# Longitudinal speed of sound, volume per atom and minimum optical phonon frequency in a set of crystals that contain cobalt

Below are the longitudinal speed of sound, volume per atom and minimum optical phonon frequency of 17 crystals that contain cobalt. We calculated them with EAM, using LAMMPS 22 Jul 2025.

| crystal | structure | longitudinal speed of sound (km/s) | volume per atom (Å³) | min. optical phonon at Γ (cm⁻¹) |
|---|---|---|---|---|
| CoNi2Cu | R3m | 5.415 | 11.165 | 94.9 |
| CoAg | P-3m1 | 4.583 | 14.265 | 61.6 |
| FeCo2Ni | Pmm2 | 5.257 | 11.154 | 116.5 |
| Co2Cu2Ag | R3m | 4.505 | 12.861 | 48.8 |
| Co3Ni3Pt2 | P-4m2 | 4.606 | 11.650 | 91.5 |
| Co11Pd3 | P3m1 | 5.185 | 12.072 | 26.7 |
| Co2Ni3Cu3 | P-4m2 | 5.343 | 11.273 | 142.4 |
| Co2NiAg | P4mm | 4.659 | 12.847 | 97.8 |
| CoNiPt2 | P2/m | 4.303 | 12.787 | 71.6 |
| Fe3CoNi3 | Cm | 5.036 | 11.232 | 129.3 |
| Ti7CoCu8 | Pmm2 | 4.760 | 14.449 | 34.7 |
| CoNi2Pt | Cmmm | 4.629 | 11.595 | 88.5 |
| Fe4CoNi3 | R3m | 4.981 | 11.269 | 42.5 |
| CoAg3 | Cu3Au type | 4.304 | 15.629 | 120.0 |
| Co2NiPd | Pmmm | 4.968 | 12.184 | 115.1 |
| CoAg3 | R-3m | 4.165 | 15.671 | 57.8 |
| FeCo3 | Cu3Au type | 5.157 | 11.263 | 201.6 |

The longitudinal speed of sound ranges from 4.165 km/s for CoAg3 (R-3m) to 5.415 km/s for CoNi2Cu. Crystals with a larger volume per atom tend to have a lower longitudinal speed of sound. The rule is not strict. Ti7CoCu8 is an exception. Its volume per atom is larger than that of CoNiPt2 (14.449 Å³ against 12.787 Å³). Yet its longitudinal speed of sound is higher: 4.760 km/s against 4.303 km/s. For the 5 crystals that contain silver, the longitudinal speed of sound averages 4.443 km/s. For all the others it averages 4.970 km/s.